### Degree of spin polarisation near the Fermi level, net spin moment per atom and density of states at the Fermi level of crystals of two elements: calculated values

Calculations with PBEsol in FLEUR gave the degree of spin polarisation near the Fermi level, net spin moment per atom and density of states at the Fermi level of 6 crystals of two elements, which the table reports.

| crystal | structure | degree of spin polarisation (%) | net moment per atom (μB) | DOS at the Fermi level (states/eV per atom) |
|---|---|---|---|---|
| Co4N | Pm-3m | 78.96 | 1.23 | 1.479 |
| FeB | Pnma | 76.07 | 0.56 | 0.818 |
| MnZn | CsCl type | 50.80 | 1.39 | 0.564 |
| Ni4N | Pm-3m | 44.96 | 0.28 | 1.508 |
| MnTe | rock salt | 35.28 | 2.11 | 0.744 |
| TiSi2 | fluorite | 9.65 | 0.07 | 1.249 |

- The density of states at the Fermi level and the net spin moment per atom tend to move in opposite directions: where the density of states at the Fermi level is higher, the net spin moment per atom is mostly smaller.
- Co4N and FeB depart from this tendency. The density of states at the Fermi level of Co4N is higher (1.479 states/eV per atom against 0.818 states/eV per atom), but its net spin moment per atom is larger (1.23 μB against 0.56 μB).
- For Co4N and Ni4N, the density of states at the Fermi level nearly coincides (1.479 states/eV per atom, 1.508 states/eV per atom), while the net spin moment per atom separates them (1.23 μB, 0.28 μB).
- The density of states at the Fermi level is highest for Ni4N, at 1.508 states/eV per atom, and lowest for MnZn, at 0.564 states/eV per atom.